# Results for crystals of space group R-3 that contain fluorine: lattice parameter a and density

Listed below are the lattice parameter a and density of 10 crystals of space group R-3 that contain fluorine, as calculated with PET-OMAD-S in UPET. The column with the mean atomic mass needs no calculation, since the formula alone determines it.

| crystal | a (Å) | mean atomic mass (u) | density (g/cm³) |
|---|---|---|---|
| CdPtF6 | 5.16 | 52.68 | 6.26 |
| CdPdF6 | 5.14 | 41.60 | 5.04 |
| LiAuF6 | 5.09 | 39.74 | 5.17 |
| LiTaF6 | 5.55 | 37.73 | 4.13 |
| ZnPdF6 | 5.00 | 35.72 | 4.83 |
| ScInF6 | 5.63 | 34.22 | 3.50 |
| AlInF6 | 5.16 | 31.97 | 4.11 |
| NaAsF6 | 5.38 | 26.49 | 2.94 |
| AlGaF6 | 4.97 | 26.34 | 3.82 |
| LiAsF6 | 5.07 | 24.48 | 3.31 |

In this table, the mean atomic mass and the lattice parameter a show no clear relation. ScInF6 has the largest lattice parameter a of all entries (5.63 Å), while AlGaF6 has the smallest (4.97 Å).